**Titanium vacancies: calculated outward shift of the neighbours, maximum shift of a host atom and density of states near the Fermi level**

The table below gives the outward shift of the neighbours, maximum shift of a host atom and density of states near the Fermi level for 18 titanium vacancies, all of them calculated with PBEsol in the unnamed code.

```
crystal,crystal structure,defect,mean outward shift of neighbours (Å),max. shift of a host atom (Å),DOS within 0.4 eV of the Fermi level (states/eV per atom)
Ti3SiC2,P6_3/mmc,"Ti vacancy (6-fold site), cell of 47 atoms",0.076,0.08,0.270
Zr2HfTi2N5,Cm,"Ti vacancy (site 1 of 2), cell of 29 atoms",0.119,0.15,0.276
ThTiB4,Cmmm,"Ti vacancy, cell of 23 atoms",0.037,0.16,0.356
Ti3Ta3Al2C4,P-3m1,"Ti vacancy (3-fold site), cell of 47 atoms",0.031,0.06,0.359
TiN,I4/mmm,"Ti vacancy, +0.75% biaxial strain in the (001) plane, cell of 53 atoms",0.056,0.07,0.368
Ti7NbN8,C2/m,"Ti vacancy (site 2 of 4), cell of 31 atoms",0.063,0.09,0.378
Ti5Al2C3,R-3m,"Ti vacancy (site 1 of 3), cell of 39 atoms",0.078,0.08,0.399
Ti2AlN,Cmcm,"Ti vacancy, −0.5% biaxial strain in the (10-10) plane, cell of 31 atoms",0.064,0.08,0.437
ZrHf3Ti4Si8,Pm,"Ti vacancy (site 1 of 4), cell of 31 atoms",-0.070,0.11,0.439
ZrTiSi2,Pmc2_1,"Ti vacancy, cell of 31 atoms",-0.033,0.07,0.441
TiVGe4,F222,"Ti vacancy, cell of 35 atoms",-0.067,0.15,0.456
TiBe3,R-3m,"Ti vacancy (16-fold site), cell of 35 atoms",-0.001,0.16,0.541
TiP,rock salt,"Ti vacancy, cell of 31 atoms",-0.091,0.09,0.565
Ti3MoSi4,Pmmm,"Ti vacancy (site 1 of 3), −1.5% biaxial strain in the (010) plane, cell of 31 atoms",-0.051,0.15,0.605
Ti5Ge3N,P6_3/mcm,"Ti vacancy (8-fold site), cell of 35 atoms",-0.080,0.10,0.623
Ti5Ge3,P6_3/mcm,"Ti vacancy (8-fold site), cell of 31 atoms",-0.064,0.09,0.770
Ti5Ga4,P6_3/mcm,"Ti vacancy (14-fold site), cell of 35 atoms",-0.013,0.08,1.020
TiMo,Cmmm,"Ti vacancy, cell of 31 atoms",-0.035,0.13,1.075
```

As a rule, though not without exception, a crystal with a higher density of states near the Fermi level has a smaller outward shift of the neighbours here. The trend breaks down for the Ti vacancy in Ti5Ga4 relative to the Ti vacancy in ZrHf3Ti4Si8. Its density of states near the Fermi level is higher, at 1.020 states/eV per atom against 0.439 states/eV per atom, but its outward shift of the neighbours is larger, at -0.013 Å against -0.070 Å. With densities of states near the Fermi level of 0.437 states/eV per atom and 0.439 states/eV per atom, the Ti vacancy in Ti2AlN and the Ti vacancy in ZrHf3Ti4Si8 are almost alike in this respect. Their outward shifts of the neighbours, however, are distinctly different: 0.064 Å and -0.070 Å.